Point defects in crystals that contain tellurium: change in volume per atom and distance to the site's neighbours

Using UPET and PET-OMat-S+D3(BJ), the change in volume per atom and distance to the site's neighbours were calculated for 10 point defects in crystals that contain tellurium. The results are tabulated below.

```
crystal	crystal structure	defect	change in volume (%)	mean distance to neighbours (Å)
As2Te3	R-3m	Bi-doped, cell of 35 atoms	1.80	3.0731
CdCuAgSiTe4	I-4	Bi-doped, cell of 40 atoms	2.39	2.9811
BiSbTe2Se	Cm	Ge-doped, cell of 30 atoms	-2.10	2.9675
Bi2TeSe2	R-3m	25% As	-3.60	2.8370
GaIn3Te4	P3m1	16.7% Cd	-1.24	2.8052
WMoTeSe3	P3m1	25% In	2.71	2.7242
Mo4Te3S5	Cm	12.5% Sc	0.73	2.5986
MgTe	wurtzite	Co-doped, cell of 48 atoms	-1.04	2.5966
Zn3TeSeS	P3m1	Sb-doped, cell of 24 atoms	2.11	2.5423
BeTe	wurtzite	5.56% Bi	0.39	2.4366
```

The distance to the site's neighbours is largest for Bi-doped As2Te3 and smallest for BeTe with 5.56% Bi, with values of 3.0731 Å and 2.4366 Å respectively. In this set of crystals, the distance to the site's neighbours shows no clear dependence on the change in volume per atom.